Calculations with PET-OMat-S in UPET 0.3.1 give the shear modulus, mean nearest-neighbour distance and elastic constant C13 of the 16 crystals that contain thallium shown in the table.

| crystal | shear modulus (GPa) | mean nearest-neighbour distance (Å) | C13 (GPa) |
|---|---|---|---|
| VTlO3 (R-3) | 5.0 | 1.82 | 6 |
| Tl3BrCl2 (P-6m2) | 5.0 | 3.29 | 14 |
| RbTl6Au4 (P-6m2) | 6.3 | 3.05 | 29 |
| TlSe (I4/mcm) | 7.7 | 2.93 | 11 |
| InTlTe2 (I4/mcm) | 7.7 | 3.06 | 9 |
| MgTl2C2 (P-3m1) | 8.9 | 2.38 | 27 |
| Tl2GeTe (I-42d) | 13.8 | 2.81 | 22 |
| TlPb (R-3m) | 14.0 | 3.52 | 11 |
| LuTlTe2 (R-3m) | 18.4 | 3.16 | 21 |
| LaTlSe2 (R-3m) | 18.5 | 3.12 | 24 |
| GaTlAsP (P3m1) | 25.6 | 2.53 | 28 |
| AlTlAsP (P3m1) | 27.2 | 2.52 | 31 |
| Ga2TlAs3 (I-4m2) | 27.8 | 2.55 | 41 |
| LaMgTl (P-62m) | 28.6 | 3.15 | 30 |
| VTlC2 (R3m) | 43.5 | 1.98 | 56 |
| GaTlFe2Co4 (R-3m) | 58.0 | 2.44 | 108 |

The shear modulus averages 37.1 GPa among the 3 crystals that contain gallium and 15.7 GPa among the rest. Crystals with a higher shear modulus generally have a higher elastic constant C13. The tendency does not hold for TlPb and RbTl6Au4: the shear modulus of TlPb is higher (14.0 GPa against 6.3 GPa), while its elastic constant C13 is lower (11 GPa against 29 GPa). The calculations do not establish whether all of these crystals can be made, and some of them exist only on paper.